Below are 10 point defects in crystals that contain aluminium. For each, distance to the site's neighbours, density of states near the Fermi level and substitution energy were calculated with r2SCAN, using the unnamed plane-wave code.

```
crystal     crystal structure                                                               defect  mean distance to neighbours (Å)  DOS within 0.4 eV of the Fermi level (states/eV per atom)  substitution energy (eV)
AlCo2Si2                P-3m1                                           Zn-doped, cell of 45 atoms                            2.378                                                        0.4                      0.99
SrCaZr2Al8                R3m                                           Nb-doped, cell of 48 atoms                            3.169                                                        0.4                      1.00
CrAl10W                  P312                                           Zn-doped, cell of 36 atoms                            2.765                                                        0.2                      0.64
TiAlCu2               Heusler                                            V-doped, cell of 32 atoms                            2.603                                                        0.4                      1.02
AlGa8Ni6                  R-3                                           Zn-doped, cell of 30 atoms                            2.437                                                        0.3                      0.36
AlAs                NiAs type                                           Ga-doped, cell of 48 atoms                            2.654                                                        0.2                      0.78
MnAl12                   Im-3                                           In-doped, cell of 26 atoms                            2.852                                                        0.3                      0.73
TiAl3              Cu3Au type                                           Zr-doped, cell of 32 atoms                            2.850                                                        0.5                     −0.27
ScAl                     R-3m  Fe-doped, +4.5% biaxial strain in the (111) plane, cell of 32 atoms                            2.921                                                        0.5                      0.70
Al4RhRu3                Im-3m                                           Ni-doped, cell of 32 atoms                            2.570                                                        0.6                      0.76
```

No clear link between the distance to the site's neighbours and the substitution energy appears here. The distance to the site's neighbours is largest for Nb-doped SrCaZr2Al8 (3.169 Å) and smallest for Zn-doped AlCo2Si2 (2.378 Å). All defects are neutral. Energies refer to exchange of atoms with the pure elements.